Calculated density of states near the Fermi level, surface energy and work function of films with (010) faces

This table contains 18 films with (010) faces. Their density of states near the Fermi level, surface energy and work function were not taken from experiment but calculated with LDA in SIESTA.

\begin{tabular}{lrrrrr}
\hline
crystal & crystal structure & film & DOS within 0.2 eV of the Fermi level (states/eV per atom) & surface energy (J/m²) & work function (eV) \\
\hline
Li2CuO2(010) & Immm & 3.6 Å & 0.1 & 0.905 & 3.24 \\
Cu2GeSe3(010) & Imm2 & 5.9 Å & 0.2 & 0.560 & 5.04 \\
Cu2AgSn(010) & P2\_1/m & 6.5 Å & 0.3 & 1.284 & 4.71 \\
PdS2(010) & Pbca & 8.4 Å & 0.3 & 0.846 & 5.19 \\
TiVO4(010) & Cmmm & 12.9 Å & 0.4 & 0.716 & 5.43 \\
AlCu(010) & C2/m & 4.0 Å & 0.4 & 1.728 & 4.69 \\
TiAl2(010) & Cmmm & 18.1 Å & 0.4 & 1.923 & 4.21 \\
NiPtSi2(010) & Pmc2\_1 & 11.7 Å & 0.5 & 2.611 & 4.79 \\
NiPtGe2(010) & P2\_1/m & 5.4 Å & 0.5 & 1.803 & 4.78 \\
TiNiGe2(010) & Pmn2\_1 & 11.5 Å & 0.5 & 1.492 & 4.05 \\
KYAl8(010) & C2/m & 4.3 Å & 0.6 & 1.046 & 3.58 \\
TiNbO4(010) & Cmmm & 6.7 Å & 0.7 & 0.928 & 4.40 \\
ZnNiS4(010) & P2\_1/c & 5.7 Å & 0.7 & 0.583 & 5.18 \\
TaV2W3(010) & Cmmm & 8.9 Å & 0.8 & 3.344 & 4.71 \\
Ir5Ru(010) & C2/m & 16.2 Å & 1.0 & 4.073 & 4.61 \\
FeCoNi(010) & Imm2 & 7.0 Å & 1.3 & 3.390 & 4.65 \\
TiNbMo2(010) & Imm2 & 6.6 Å & 1.3 & 2.990 & 4.35 \\
VNi2(010) & Immm & 5.3 Å & 1.7 & 3.754 & 4.44 \\
\hline
\end{tabular}

At the upper end of the range of density of states near the Fermi level lies VNi2(010) with 1.7 states/eV per atom. At the lower end lies Li2CuO2(010) with 0.1 states/eV per atom. The density of states near the Fermi level and the surface energy largely increase together: the higher the surface energy, the higher the density of states near the Fermi level in most cases. An exception to this tendency is AlCu(010): its surface energy is higher than that of ZnNiS4(010) (1.728 J/m² against 0.583 J/m²), yet its density of states near the Fermi level is lower (0.4 states/eV per atom against 0.7 states/eV per atom). Likewise, a higher surface energy is obtained for TiAl2(010) than for TiNbO4(010) (1.923 J/m² against 0.928 J/m²), while the density of states near the Fermi level of TiAl2(010), at 0.4 states/eV per atom, is lower than the 0.7 states/eV per atom computed for TiNbO4(010). Averaged over the 4 crystals that contain copper, the density of states near the Fermi level is 0.2 states/eV per atom. For the other crystals the average is 0.8 states/eV per atom.